Crystals of space group Cmmm: density and volume per atom

This table summarises the density and volume per atom of 10 crystals of space group Cmmm. The values are not measured but were calculated with rigid-ion Morse in LAMMPS. The mean atomic mass given in the table is not a result of the calculations but follows directly from the formula.

| crystal | density (g/cm³) | volume per atom (Å³) | mean atomic mass (u) |
|---|---|---|---|
| Mg7ZnO8 | 4.0 | 9.47 | 22.72 |
| Mg5ZnO6 | 4.1 | 9.45 | 23.57 |
| SiGeSn2O8 | 6.2 | 10.36 | 38.84 |
| SiGe3O8 | 5.7 | 9.14 | 31.16 |
| Ti3GeO8 | 4.7 | 10.19 | 28.69 |
| Sr3Ti2SnO9 | 5.5 | 12.53 | 41.42 |
| Ti3SnO8 | 5.0 | 10.83 | 32.53 |
| ZrTi2GeO8 | 5.0 | 10.76 | 32.30 |
| BaSr2Zr3O9 | 5.6 | 14.51 | 48.68 |
| Ti3SiO8 | 4.2 | 9.91 | 24.97 |

BaSr2Zr3O9 stands at the upper end of the range, with a volume per atom of 14.51 Å³, and SiGe3O8 at the lower end, with 9.14 Å³. Crystals with a larger volume per atom tend, on the whole, to have a higher mean atomic mass as well.

One departure concerns Mg7ZnO8 and SiGe3O8. With a volume per atom of 9.47 Å³, Mg7ZnO8 exceeds SiGe3O8 (9.14 Å³), while its mean atomic mass, at 22.72 u, is lower than that of SiGe3O8, at 31.16 u. In the series Ti3SiO8 9.91 Å³, Ti3GeO8 10.19 Å³, Ti3SnO8 10.83 Å³, a single element is replaced by the next one down its group, and the volume per atom rises at each step.